Each of the 7 crystals that contain molybdenum in this table comes with its formation energy, mean nearest-neighbour distance, density and density of states near the Fermi level, as calculated with r2SCAN in the unnamed code.

```
crystal,formation energy (eV/atom),mean nearest-neighbour distance (Å),density (g/cm³),DOS within 0.2 eV of the Fermi level (states/eV per atom)
WMoO5 (Amm2),-2.14,1.8906,6.5,0.29
TiMoSiC (P6_3mc),-0.59,2.2400,6.0,0.33
Al6WMo (P4/mmm),-0.21,2.6821,6.1,0.68
Nb2V3Mo (R-3m),-0.10,2.6810,7.7,0.71
TiTaMo (P3m1),-0.10,2.7264,10.8,1.00
MoN (zinc blende),-0.12,2.0044,7.4,1.05
ZrNbMo2 (P2/m),0.05,2.7571,8.9,1.05
```

Crystals with a higher formation energy tend to have a larger mean nearest-neighbour distance as well, though not in every case. Compare Nb2V3Mo with Al6WMo. Nb2V3Mo has a higher formation energy, -0.10 eV/atom against -0.21 eV/atom, and still its mean nearest-neighbour distance, at 2.6810 Å, is smaller than that of Al6WMo, at 2.6821 Å. Of all the crystals here, ZrNbMo2 has the largest mean nearest-neighbour distance (2.7571 Å) and WMoO5 the smallest (1.8906 Å).